# Calculated band gaps of crystals of two elements

Calculations with HSE06 in VASP were carried out for 10 crystals of two elements, and the resulting band gaps are tabulated below. Before the values were computed, the structures were relaxed with PBEsol. No calculation is needed for the mean atomic mass, which is determined by the formula of each crystal.

| crystal | mean atomic mass (u) | band gap (eV) |
|---|---|---|
| YbSe (rock salt) | 126.0 | 2.62 |
| BSb (zinc blende) | 66.3 | 1.27 |
| CeO2 (I4_1/amd) | 57.4 | 3.48 |
| NaBr (rock salt) | 51.4 | 5.44 |
| SiGe (P-6m2) | 50.4 | 0.95 |
| Nb2O5 (Pmmn) | 38.0 | 3.59 |
| TiO2 (fluorite) | 26.6 | 2.63 |
| TiO2 (P6_222) | 26.6 | 5.06 |
| AlN (rock salt) | 20.5 | 5.95 |
| CaH2 (fluorite) | 14.0 | 1.02 |

The band gap ranges from 0.95 eV for SiGe to 5.95 eV for AlN. When the band gap is compared with the mean atomic mass, no consistent pattern is found for these crystals. Although the band gap is almost equal for YbSe (2.62 eV) and TiO2 (fluorite) (2.63 eV), a clear difference in mean atomic mass is found, 126.0 u compared with 26.6 u.